Calculated maximum atomic spin moment and formation energy of crystals that contain cobalt

We calculated the maximum atomic spin moment and formation energy of 10 crystals that contain cobalt with PBEsol, using VASP 6.6.1, and the results are collected in the following table.

\begin{tabular}{lrrr}
\hline
crystal & structure & max. spin moment of an atom (μB) & formation energy (eV/atom) \\
\hline
TaAlCo6 & P-6m2 & 1.004 & -0.18 \\
MnCoNi4Pt2Mo8 & I4/mmm & 0.968 & -0.09 \\
LaCo4Ni & Cmmm & 1.446 & -0.05 \\
Fe3Co3Ni3Pd2Pt & Pm & 2.764 & 0.00 \\
Co2Ni4PdPt & Pmmm & 1.785 & 0.00 \\
Co2ReSi & Heusler & 0.978 & 0.03 \\
Co3Ir & P-6m2 & 1.666 & 0.08 \\
Co3Rh & R-3m & 1.740 & 0.09 \\
Nb2Co2CuAg & Pmma & 0.437 & 0.19 \\
Co12W & Im-3 & 1.410 & 0.23 \\
\hline
\end{tabular}

A comparison of the maximum atomic spin moment with the formation energy reveals no clear trend for the crystals listed. Those 3 crystals that contain platinum show a mean maximum atomic spin moment of 1.839 μB, whereas the others show 1.240 μB.